## Computed density and volume per atom of crystals that contain lutetium

Calculated with PBE in VASP, the density and volume per atom of 11 crystals that contain lutetium are collected in the table below. The column for mean atomic mass is derived from the formula alone.

| crystal | mean atomic mass (u) | density (g/cm³) | volume per atom (Å³) |
|---|---|---|---|
| LuTaO4 (P-4m2) | 70 | 10.31 | 11.3 |
| LuYRu6C4 (P6/mmm) | 77 | 10.12 | 12.6 |
| LuGa2Pd (Cmmm) | 105 | 9.10 | 19.2 |
| LaLuTa2O8 (P-1) | 67 | 8.55 | 13.0 |
| Lu2Zn17 (R-3m) | 77 | 8.03 | 15.9 |
| LuAlO3 (P-3m1) | 50 | 7.60 | 10.9 |
| LuScO3 (I4/mcm) | 54 | 6.70 | 13.3 |
| LuScIn2O6 (P-3m1) | 55 | 6.63 | 13.7 |
| La6LuYO12 (R-3) | 64 | 6.12 | 17.5 |
| LuYS3 (R32) | 72 | 4.83 | 24.8 |
| K3LuI6 (Fm-3m) | 105 | 3.48 | 50.3 |

Crystals with a larger volume per atom mostly have a lower density. Compared with LuScO3, LuGa2Pd has the larger volume per atom (19.2 Å³ against 13.3 Å³), yet its density, at 9.10 g/cm³ against 6.70 g/cm³, is higher. Heavier atoms explain why LuGa2Pd is denser than LuScO3 even with a larger volume per atom. Its mean atomic mass is 105 u, compared with 54 u for LuScO3, and density is mean atomic mass divided by volume per atom.